### Table of mean nearest-neighbour distance and electronic permittivity for crystals that contain selenium

The table lists mean nearest-neighbour distance and electronic permittivity for 11 crystals that contain selenium, calculated with r2SCAN+D4 in the unnamed plane-wave code.

```
crystal	mean nearest-neighbour distance (Å)	electronic relative permittivity
MgSe (R3m)	2.57	4.241
Mg2TeSe (P4/mmm)	2.85	6.629
MgSe (NiAs type)	2.73	5.816
Mg6SeS5 (P-62m)	2.58	5.077
MgSe (P6_3mc)	2.57	4.243
SiSe2 (C222_1)	2.28	6.015
Zn4SeS3 (P-43m)	2.34	5.666
Mg3SeS2 (Cmcm)	2.60	5.222
Mg3Zn2CdSe3S3 (P31m)	2.42	4.927
AlSe (Pnnm)	2.43	6.061
MgSe (rock salt)	2.73	5.758
```

SiSe2 has the smallest mean nearest-neighbour distance in the table, at 2.28 Å. The largest mean nearest-neighbour distance, 2.85 Å, is found for Mg2TeSe. Sorting the entries by mean nearest-neighbour distance does not bring the electronic permittivity into any clear order. Although Mg3Zn2CdSe3S3 and AlSe are close in mean nearest-neighbour distance, at 2.42 Å and 2.43 Å, they differ clearly in electronic permittivity, at 4.927 and 6.061.